### Poisson's ratio, longitudinal speed of sound and mean nearest-neighbour distance for a set of crystals of space group R3 that contain oxygen

This section reports the Poisson's ratio, longitudinal speed of sound and mean nearest-neighbour distance of 15 crystals of space group R3 that contain oxygen. The values were computed at the MACE-MPA-0 level using MACE. The column of mean atomic masses is derived from the formula, not from the calculations.

```
crystal         mean atomic mass (u)  Poisson's ratio  longitudinal speed of sound (km/s)  mean nearest-neighbour distance (Å)
Zr4Te3SO4                         70            0.377                               4.931                                 2.34
HfMn2SnO6                         50            0.327                               6.293                                 2.09
Y3InO6                            48            0.321                               6.294                                 2.22
AlIn3O6                           47            0.301                               6.383                                 2.01
Ga3InO6                           42            0.315                               6.542                                 1.97
Mg2Zn2GeSn3O12                    40            0.321                               6.313                                 2.02
MgZn5O6                           37            0.357                               6.048                                 2.00
LaSc3O6                           37            0.293                               6.873                                 2.11
Na2NbSbO6                         36            0.287                               5.123                                 2.06
MgHfAl2O6                         35            0.266                               7.060                                 1.92
KLiNb2O6                          33            0.262                               4.946                                 2.00
Sc2AlGaO6                         28            0.303                               8.235                                 1.95
Sc2Al5InO12                       27            0.270                               8.511                                 1.92
ScAlO3                            24            0.285                               9.081                                 1.95
VAl3O6                            23            0.284                               9.440                                 1.89
```

Where the mean atomic mass is higher, the Poisson's ratio is mostly higher too. The tendency does not hold for AlIn3O6 and MgZn5O6: AlIn3O6 has the higher mean atomic mass, 47 u against 37 u, but a lower Poisson's ratio, 0.301 against 0.357.

Na2NbSbO6 and Sc2AlGaO6 likewise do not follow the tendency. With 36 u, Na2NbSbO6 has a higher mean atomic mass than Sc2AlGaO6, which reaches 28 u. The Poisson's ratio of Na2NbSbO6 is nonetheless lower, at 0.287 against 0.303. The 6 crystals that contain aluminium have a mean Poisson's ratio of 0.285. For the others, the mean is 0.318. The Poisson's ratio ranges from 0.262 for KLiNb2O6 to 0.377 for Zr4Te3SO4.